Below are 7 point defects in crystals that contain oxygen. Their defect formation energy and gap between filled and empty levels come from PBEsol calculations carried out in CP2K 2026.2.

| crystal | crystal structure | defect | defect formation energy (eV) | gap between filled and empty levels (eV) |
|---|---|---|---|---|
| HfO2 | P4_2/nmc | Hf interstitial, cell of 49 atoms | 15.5 | 0.98 |
| SrCaTi2O6 | I-42m | Sr vacancy, cell of 39 atoms | 9.2 | 0.00 |
| AlGa3GeO8 | Cm | O vacancy (site 5 of 8), cell of 25 atoms | 5.7 | 1.60 |
| InBiO3 | R32 | In vacancy, cell of 29 atoms | 5.2 | 0.00 |
| NaRhO2 | R-3m | Rh-on-Na antisite, −3% biaxial strain in the (0001) plane, cell of 28 atoms | 5.1 | 0.75 |
| ZrHf3O8 | Pmm2 | Li interstitial, cell of 25 atoms | 2.1 | 0.00 |
| Zr2HfTiO8 | I-42m | Hf-on-Zr antisite, cell of 24 atoms | -0.5 | 3.46 |

The gap between filled and empty levels and the defect formation energy vary here without a clear connection.

Defect energies are given for neutral defects, with atoms exchanged with the pure elements.